Table of density and volume per atom for crystals of space group Fm-3m

We calculate the density and volume per atom of 8 crystals of space group Fm-3m with PBE in VASP 6.6.1, and the table below gives the results. The mean atomic mass does not come from the calculations: it follows from the formula.

\begin{tabular}{lrrr}
\hline
crystal & density (g/cm³) & volume per atom (Å³) & mean atomic mass (u) \\
\hline
NbRu3 & 10.9 & 15.09 & 99 \\
Zr3W & 9.2 & 20.54 & 114 \\
Ag & 8.3 & 21.58 & 108 \\
SmO3 & 8.1 & 10.13 & 50 \\
HfO7 & 7.0 & 8.59 & 36 \\
BeTe3 & 6.6 & 24.61 & 98 \\
SnS3 & 4.8 & 18.66 & 54 \\
KS7 & 3.1 & 17.81 & 33 \\
\hline
\end{tabular}

As a tendency, the table pairs a higher density with a higher mean atomic mass. The tendency does not hold for SmO3 and BeTe3. Although SmO3 has the higher density of the two, 8.1 g/cm³ against 6.6 g/cm³, its mean atomic mass of 50 u is lower than the 98 u of BeTe3. BeTe3 is less dense than SmO3 despite its heavier atoms. The reason is the volume per atom, which is 24.61 Å³ for BeTe3 and 10.13 Å³ for SmO3. NbRu3 has the highest density in the table, 10.9 g/cm³, and KS7 has the lowest density, 3.1 g/cm³.